# Electron affinity, ionisation energy and minimum direct gap of films with (100) faces

For 8 films with (100) faces, the table gives the electron affinity, ionisation energy and minimum direct gap as obtained from HSE06 calculations carried out with VASP. These calculations start from structures relaxed with PBEsol, not with the method used for the properties themselves.

```
crystal         crystal structure                    film  electron affinity (eV)  ionisation energy (eV)  minimum direct gap (eV)
SiGeSn(100)                  C2/m        12.4 Å, H-capped                    3.65                     4.8                    1.380
GaIn2As3(100)               I-4m2                   6.3 Å                    4.43                     5.2                    1.450
Pb2SeS(100)                P4/nmm                   6.4 Å                    3.76                     4.7                    1.483
AlGa4As5(100)                 I-4                  18.0 Å                    3.40                     4.7                    1.649
Al5Sb3As2(100)              I-4m2                   4.2 Å                    3.56                     5.5                    1.979
Al3AsP2(100)                    –  8 Å, As at the surface                    4.12                     6.2                    2.366
TeO2(100)                P4_32_12                   9.6 Å                    2.62                     6.5                    3.935
ZrTiO4(100)                 I-4m2                   7.8 Å                    3.16                     7.8                    4.937
```

Of the crystals listed, ZrTiO4(100) has the largest minimum direct gap, 4.937 eV, and SiGeSn(100) the smallest, 1.380 eV. As a rule, though not always, a crystal with a larger minimum direct gap also has a higher ionisation energy. An exception is found in AlGa4As5(100) and GaIn2As3(100), where the crystal with the larger minimum direct gap, AlGa4As5(100) (1.649 eV against 1.450 eV), has the lower ionisation energy, 4.7 eV against 5.2 eV.